**Crystals of space group Cm: mean nearest-neighbour distance, density of states near the Fermi level and density**

The table lists the mean nearest-neighbour distance, density of states near the Fermi level and density of 9 crystals of space group Cm, calculated with PBEsol in the unnamed plane-wave code.

| crystal | mean nearest-neighbour distance (Å) | DOS within 0.2 eV of the Fermi level (states/eV per atom) | density (g/cm³) |
|---|---|---|---|
| TiSi3C4 | 1.78 | 0.21 | 3.7 |
| Al5Ni2Cu3 | 2.42 | 0.29 | 5.6 |
| Al2In3SbN4 | 2.07 | 0.15 | 6.0 |
| Al5NiCu2Ag2 | 2.46 | 0.24 | 6.1 |
| Ti3NbCN3 | 2.11 | 0.38 | 6.2 |
| AlIn4Sb2N3 | 2.22 | 0.25 | 6.5 |
| Co2NiCu | 2.43 | 1.07 | 9.4 |
| TaW2Si3Ge3 | 2.63 | 0.25 | 10.9 |
| InAu | 2.81 | 0.37 | 12.5 |

- Of these, InAu has the largest mean nearest-neighbour distance (2.81 Å) and TiSi3C4 the smallest mean nearest-neighbour distance (1.78 Å).
- Where the mean nearest-neighbour distance is larger, the density tends to be higher as well.
- Al5Ni2Cu3 breaks this tendency: its mean nearest-neighbour distance is larger than that of Ti3NbCN3 (2.42 Å against 2.11 Å), yet its density is lower (5.6 g/cm³ against 6.2 g/cm³).
- Another exception follows from Al5NiCu2Ag2 and AlIn4Sb2N3. Although Al5NiCu2Ag2 has a larger mean nearest-neighbour distance (2.46 Å, against 2.22 Å for AlIn4Sb2N3), its density is lower: 6.1 g/cm³ against 6.5 g/cm³.

Calculations of this kind do not establish that all these crystals can be made, and some are known only on paper.